**Point defects in crystals that contain oxygen: substitution energy and maximum gap near the Fermi level**

This table gives the substitution energy and maximum gap near the Fermi level of 18 point defects in crystals that contain oxygen as calculated with LDA in Quantum ESPRESSO 7.5.

| crystal | crystal structure | defect | substitution energy (eV) | max. gap near the Fermi level (eV) |
|---|---|---|---|---|
| SiGeO4 | P-42_1m | Al-doped, cell of 24 atoms | −2.2 | 3.662 |
| Rb3TaO8 | I-42m | F-doped, cell of 24 atoms | −1.9 | 2.709 |
| WO3 | P4/nmm | F-doped, −0.8% biaxial strain in the (001) plane, cell of 32 atoms | −1.0 | 0.662 |
| NbAlO4 | Cmmm | F-doped, cell of 24 atoms | −0.2 | 1.229 |
| WMoO6 | P4mm | Nb-doped, cell of 32 atoms | 0.1 | 0.437 |
| MgZn5O6 | R3 | Li-doped, cell of 48 atoms | 0.6 | 1.414 |
| HfSn3O8 | C2/m | F-doped, cell of 24 atoms | 0.8 | 1.704 |
| AlGa2InO6 | R3 | Sn-doped, cell of 40 atoms | 1.6 | 2.514 |
| BaZrO3 | cubic perovskite | Ta-doped, cell of 35 atoms | 1.9 | 3.107 |
| Si2GeO6 | C2 | Ga-doped, cell of 36 atoms | 2.2 | 4.629 |
| Cu2O | Pn-3m | N-doped, cell of 24 atoms | 2.4 | 0.742 |
| RbLiO | P6_3/mmc | Ni-doped, cell of 24 atoms | 2.8 | 0.582 |
| ScIn3O6 | R3 | Cd-doped, cell of 40 atoms | 3.2 | 2.090 |
| ZrO2 | P4_2/nmc | Nb-doped, cell of 24 atoms | 3.4 | 3.575 |
| TaNbO5 | Pm | N-doped, cell of 28 atoms | 5.5 | 0.968 |
| MgSiO3 | C2/m | N-doped, cell of 30 atoms | 5.9 | 3.653 |
| Mg2ZnO3 | P-3m1 | Sb-doped, +1.2% biaxial strain in the (0001) plane, cell of 24 atoms | 8.1 | 1.452 |
| BaTiO3 | cubic perovskite | Ni-doped, cell of 40 atoms | 8.6 | 0.530 |

The substitution energy and the maximum gap near the Fermi level show no clear relation in this table.